**Band gap and lattice parameter c across crystals of space group Fddd that contain oxygen**

For 8 crystals of space group Fddd that contain oxygen we calculated the band gap and lattice parameter c with PBE in Quantum ESPRESSO 7.5, and the table collects those values.

| crystal | band gap (eV) | c (Å) |
|---|---|---|
| Na2SeO4 | 3.5 | 12.802 |
| Na2SO4 | 5.0 | 12.500 |
| LaHO | 2.2 | 11.562 |
| Cr2SiO4 | 1.7 | 11.067 |
| YHO | 2.2 | 10.738 |
| InHO | 2.0 | 10.057 |
| ScHO | 1.7 | 9.943 |
| AuHO | 0.0 | 9.657 |

So lattice parameter c and band gap tend to rise together, and a larger lattice parameter c generally means a larger band gap. If you compare Cr2SiO4 with InHO, it goes against the trend. Cr2SiO4 has the larger lattice parameter c (11.067 Å against 10.057 Å), and still its band gap (1.7 eV) is smaller than that of InHO (2.0 eV). Now follow one series down a group of the periodic table: ScHO 9.943 Å, YHO 10.738 Å, LaHO 11.562 Å. The lattice parameter c goes up at each step.